**Computed density and mean nearest-neighbour distance for crystals that contain niobium**

Calculations with PET-OMAD-S in UPET gave the density and mean nearest-neighbour distance listed here for 12 crystals that contain niobium. Unlike the other columns, the mean atomic mass was fixed by the formula alone.

\begin{tabular}{lrrr}
\hline
crystal & density (g/cm³) & mean atomic mass (u) & mean nearest-neighbour distance (Å) \\
\hline
ScTi6Nb (P-6m2) & 5.05 & 53.1 & 2.864 \\
NbW (P2\_1/m) & 13.91 & 138.4 & 2.760 \\
Nb3W2 (Fmmm) & 12.82 & 129.3 & 2.744 \\
NbAg (Pmma) & 9.79 & 100.4 & 2.733 \\
Nb3Ir (Pm-3n) & 11.69 & 117.7 & 2.633 \\
Ti2TaNbSi4 (Pmmm) & 6.68 & 60.2 & 2.560 \\
Hf2TaNbC4 (P4/mmm) & 12.22 & 84.9 & 2.246 \\
TaNbW2C2N2 (Pmm2) & 13.72 & 86.7 & 2.194 \\
NbMoN2 (Pnnm) & 8.81 & 54.2 & 2.186 \\
TaNb2MoC2 (P3m1) & 10.09 & 81.1 & 2.154 \\
HfNbCN (P-6m2) & 9.31 & 74.4 & 2.147 \\
TaNb3Si2C6 (P3m1) & 6.37 & 49.0 & 1.989 \\
\hline
\end{tabular}

Where the mean atomic mass was higher, the density was usually higher too. NbAg and Hf2TaNbC4 went against this. NbAg had the higher mean atomic mass, 100.4 u against 84.9 u, but its density, 9.79 g/cm³, was lower than the 12.22 g/cm³ of Hf2TaNbC4.

The volume per atom was 17.021 Å³ for NbAg and 11.535 Å³ for Hf2TaNbC4. That difference explained why NbAg was the less dense one even though its atoms were heavier. Of all entries, the density was highest for NbW (13.91 g/cm³) and lowest for ScTi6Nb (5.05 g/cm³).